**Maximum instantaneous d-shell moment and Sommerfeld coefficient of crystals that contain strontium**

For 8 crystals that contain strontium, the maximum instantaneous d-shell moment and Sommerfeld coefficient were calculated with PBEsol+DMFT using w2dynamics 1.1.5 on the bands of Quantum ESPRESSO 7.5, and the results are collected in the table below. Note on method: the structures were relaxed with PBEsol ahead of, and independently of, the calculations reported here. The calculations assume a paramagnet at 600 K.

| crystal | structure | max. instantaneous moment of a d shell (μB) | Sommerfeld coefficient γ (mJ/(K²·mol of atoms)) |
|---|---|---|---|
| SrTiNiAs2 | I-4m2 | 1.62 | 0.31 |
| SrNiWAs2 | I-4m2 | 0.98 | 1.82 |
| SrCuO2 | P4/mmm | 0.75 | 0.71 |
| Ba2SrRuO6 | R-3 | 2.11 | 5.58 |
| SrMoO3 | I4/mcm | 1.75 | 1.23 |
| SrTaNiAs2 | I-4m2 | 0.99 | 2.17 |
| SrVNiAs2 | I-4m2 | 2.11 | 7.00 |
| Sr3MnN3 | P6_3/m | 2.21 | 6.12 |

As a rule, though not without exceptions, the crystals with a larger Sommerfeld coefficient are also those with a larger maximum instantaneous d-shell moment. One departure from the trend involves SrNiWAs2 and SrTiNiAs2. The Sommerfeld coefficient is 1.82 mJ/(K²·mol of atoms) for SrNiWAs2 and 0.31 mJ/(K²·mol of atoms) for SrTiNiAs2, whereas the maximum instantaneous d-shell moment is 0.98 μB and 1.62 μB respectively, so the maximum instantaneous d-shell moment of SrNiWAs2 is smaller despite its larger Sommerfeld coefficient. The largest Sommerfeld coefficient in the table belongs to SrVNiAs2 (7.00 mJ/(K²·mol of atoms)). The smallest Sommerfeld coefficient belongs to SrTiNiAs2 (0.31 mJ/(K²·mol of atoms)).